A table of net spin moments per atom for crystals of three elements

Using GPAW 26.7.0 with PBEsol, I calculated the net spin moments per atom of 14 crystals of three elements, and these are the values. The calculations start from structures previously relaxed with PBE. I list the mean atomic mass for reference. It comes from the formula, not from the calculations.

```
crystal    structure  net moment per atom (μB)  mean atomic mass (u)
CoNiMo          I4mm                       0.4                 71.19
NbMnSb2        P-3m1                       0.9                 97.84
ZnFe2Ge       P4/mmm                       0.4                 62.42
YFeCu           Imma                       0.4                 69.43
TiTaO4        Cmc2_1                       0.2                 48.80
MnCdTe2        P-3m1                       1.2                105.64
CoAgRu2       P6/mmm                       1.1                 92.24
VWO4          Pmn2_1                       0.3                 49.80
V4AlS8         F-43m                       0.4                 37.48
Fe2CoPd        P-6m2                       1.8                 69.26
V3C2F          P-4m2                       0.2                 32.64
Fe2Co3Au3       Pmmm                       1.4                109.92
CrMoO6        P4/mmm                       0.0                 30.49
AlFe2Co3      P4/mmm                       1.6                 52.58
```

Fe2CoPd has the largest net spin moment per atom in the table (1.8 μB), and CrMoO6 has the smallest net spin moment per atom (0.0 μB). Most crystals with a higher mean atomic mass also have a larger net spin moment per atom. This does not hold for CoNiMo and AlFe2Co3. With 71.19 u against 52.58 u, CoNiMo has the higher mean atomic mass, yet its net spin moment per atom is smaller: 0.4 μB against 1.6 μB. The mean net spin moment per atom is 1.3 μB for the 5 crystals that contain cobalt and 0.4 μB for the remaining ones.